Tellurium-doped crystals and their computed change in volume per atom, substitution energy and distance to the site's neighbours

Using SevenNet with SevenNet-l3i5, the change in volume per atom, substitution energy and distance to the site's neighbours were calculated for 6 tellurium-doped crystals, and the table below presents them side by side.

```
crystal,crystal structure,defect,change in volume (%),substitution energy (eV),mean distance to neighbours (Å)
BP,wurtzite,"Te-doped, cell of 36 atoms",2.2,2.113,2.1718
CuInS2,I-42d,"Te-doped, cell of 32 atoms",2.3,0.678,2.6718
Al4Ga2As5P,P3m1,"Te-doped, cell of 36 atoms",1.6,0.171,2.6914
AlGaSbAs,Pmm2,"Te-doped, −3% biaxial strain in the (001) plane, cell of 32 atoms",0.0,-0.359,2.7073
YSe,rock salt,"Te-doped, cell of 32 atoms",1.4,0.982,3.0353
Na9Sb2P,Immm,"Te-doped, cell of 24 atoms",1.9,-1.167,3.5363
```

A general trend links the two properties, in that a larger distance to the site's neighbours usually comes with a lower substitution energy. A counterexample is provided by Te-doped YSe, whose distance to the site's neighbours of 3.0353 Å is larger than the 2.6914 Å of Te-doped Al4Ga2As5P, while its substitution energy (0.982 eV) is nevertheless higher than the 0.171 eV of Te-doped Al4Ga2As5P. Te-doped BP stands out with a substitution energy of 2.113 eV, the highest in the table, while the substitution energy of Te-doped Na9Sb2P, at -1.167 eV, is the lowest.

The defects considered here are neutral, and their energies refer to atoms exchanged with the pure elements.